This table lists the formation energy, shear modulus and Debye temperature of 12 crystals that contain mercury. All values were calculated with PBEsol in the unnamed plane-wave code.

| crystal | structure | formation energy (eV/atom) | shear modulus (GPa) | elastic Debye temperature (K) |
|---|---|---|---|---|
| Hg3PbS4 | P-43m | −0.2044 | 7.05 | 111.95 |
| Ga2HgSe2 | C2/m | −0.3892 | 11.00 | 147.49 |
| Cd3HgTe2SeS | Cm | −0.3867 | 14.02 | 161.79 |
| Cd4HgTe4Se | Imm2 | −0.3525 | 14.17 | 157.30 |
| InAgHg2Te4 | I-42m | −0.1844 | 14.24 | 148.04 |
| CdHg2Se2S | Cmc2_1 | −0.3315 | 14.65 | 160.00 |
| Ag2HgGeSe2S2 | Fmm2 | −0.2025 | 15.80 | 186.87 |
| Zn2Cd3Hg3Se8 | Cmm2 | −0.4475 | 17.03 | 180.05 |
| ZnCdHgSe3 | P3m1 | −0.4541 | 17.12 | 183.28 |
| ZnCdHgSe3 | Imm2 | −0.4660 | 17.95 | 187.52 |
| ZnHgSe2 | Pmn2_1 | −0.4237 | 19.87 | 192.58 |
| Ca2MgHg3O6 | C2/m | −1.7247 | 21.55 | 234.25 |

A rough rule holds in this set. A higher Debye temperature tends to come with a higher shear modulus. Treat it as a tendency only. Here is a case that breaks the rule. Cd3HgTe2SeS has a Debye temperature of 161.79 K, InAgHg2Te4 one of 148.04 K. So the Debye temperature is higher for Cd3HgTe2SeS. Its shear modulus is 14.02 GPa, though, and that is lower than 14.24 GPa for InAgHg2Te4. Split the table in two. The 4 crystals that contain zinc have a mean shear modulus of 17.99 GPa. The others have a mean of 14.06 GPa.